Table of density and transverse speed of sound for crystals of space group Cm that contain nitrogen

Below are calculated density and transverse speed of sound for 10 crystals of space group Cm that contain nitrogen. The values come from SevenNet-0+D3(BJ) calculations run in SevenNet 0.13.0.

| crystal | density (g/cm³) | transverse speed of sound (km/s) |
|---|---|---|
| Al2GaB3N6 | 4.05 | 5.3 |
| Si4SN4O | 2.89 | 5.1 |
| YSc4AlN6 | 4.64 | 4.9 |
| YSc4GaN6 | 5.06 | 4.5 |
| Ge4SN4O | 4.53 | 3.2 |
| Y3Al2In3N8 | 6.54 | 3.2 |
| AlIn2PN2 | 5.16 | 2.3 |
| Al2In4AsPN4 | 5.41 | 2.2 |
| AlIn2AsN2 | 5.66 | 2.0 |
| Hf4SN4O | 6.84 | 1.5 |

- Hf4SN4O has the highest density in the table (6.84 g/cm³), and Si4SN4O has the lowest density (2.89 g/cm³).
- A higher transverse speed of sound mostly goes with a lower density.
- Y3Al2In3N8 has a higher transverse speed of sound than Al2In4AsPN4, 3.2 km/s against 2.2 km/s, but a higher density, 6.54 g/cm³ against 5.41 g/cm³. This runs against the trend.